Below are the density and mean nearest-neighbour distance of 16 crystals that contain zinc. They come from PBEsol calculations in GPAW.

```
crystal	density (g/cm³)	mean nearest-neighbour distance (Å)
CeZn2 (P6/mmm)	7.9	2.79
SrZrZn4Sb4 (P2/m)	6.4	2.73
Zn2CdHg3Te6 (Cm)	7.0	2.70
Sc4Zn4Cd2PdPt (Cm)	7.7	2.69
LiZn3Ag4 (Im-3m)	8.8	2.69
Zn3Au (P-6m2)	10.9	2.65
Zn2AlCuTe4 (I-42m)	5.6	2.58
Zn4GaRe (F-43m)	10.4	2.57
MgZn2TeSe2 (P3m1)	4.8	2.49
Zn4Te3S (Pmm2)	5.5	2.48
MnZnSe2 (Cm)	5.1	2.44
Mg5Zn3TeSeS6 (Cm)	3.3	2.40
Mg2Zn3HgS6 (P3m1)	4.1	2.37
Zn4SeS3 (P3m1)	4.5	2.33
Zn3BeSe4 (P-43m)	5.2	2.32
ZnF2 (rutile)	4.9	2.03
```

For mean nearest-neighbour distance, CeZn2 stands at the top with 2.79 Å. ZnF2 stands at the bottom with 2.03 Å. The mean nearest-neighbour distance largely follows the density. Crystals with a higher density mostly show a larger mean nearest-neighbour distance.

Compare Zn4GaRe with SrZrZn4Sb4. The density of Zn4GaRe is higher, at 10.4 g/cm³ against 6.4 g/cm³. But its mean nearest-neighbour distance is smaller, at 2.57 Å against 2.73 Å. Likewise, ZnF2 has a higher density than Mg5Zn3TeSeS6 (4.9 g/cm³ vs. 3.3 g/cm³) but a smaller mean nearest-neighbour distance (2.03 Å vs. 2.40 Å).